**Density of states near the Fermi level, volume per atom and density of elemental crystals**

This table gives calculated values of the density of states near the Fermi level, volume per atom and density for 9 elemental crystals. The calculations used LDA as implemented in CP2K.

```
crystal  structure  DOS within 0.2 eV of the Fermi level (states/eV per atom)  volume per atom (Å³)  density (g/cm³)
Bi        I4_1/amd                                                       0.52                  31.9           10.893
Te           Pm-3m                                                       0.54                  31.4            6.748
Bi            Cmce                                                       0.52                  30.5           11.372
Se            Pbam                                                       0.46                  21.5            6.102
Cd          P6/mmm                                                       0.38                  21.1            8.866
Ge             R-3                                                       0.11                  19.8            6.087
Ga            Cmce                                                       0.22                  18.5            6.244
Al        I4_1/amd                                                       0.48                  18.3            2.445
Cu        P6_3/mmc                                                       0.30                  11.1            9.501
```

The highest density of states near the Fermi level in the table belongs to Te (0.54 states/eV per atom), the lowest to Ge (0.11 states/eV per atom). The volume per atom generally follows the density of states near the Fermi level. A higher density of states near the Fermi level usually comes with a larger volume per atom, though not in every case. Al and Cd go against this tendency. The density of states near the Fermi level of Al is higher (0.48 states/eV per atom against 0.38 states/eV per atom), while its volume per atom is smaller: 18.3 Å³ against 21.1 Å³. Cu and Ge also go against the trend. Cu has the higher density of states near the Fermi level of the two, 0.30 states/eV per atom against 0.11 states/eV per atom, and still its volume per atom is smaller, with 11.1 Å³ for Cu and 19.8 Å³ for Ge.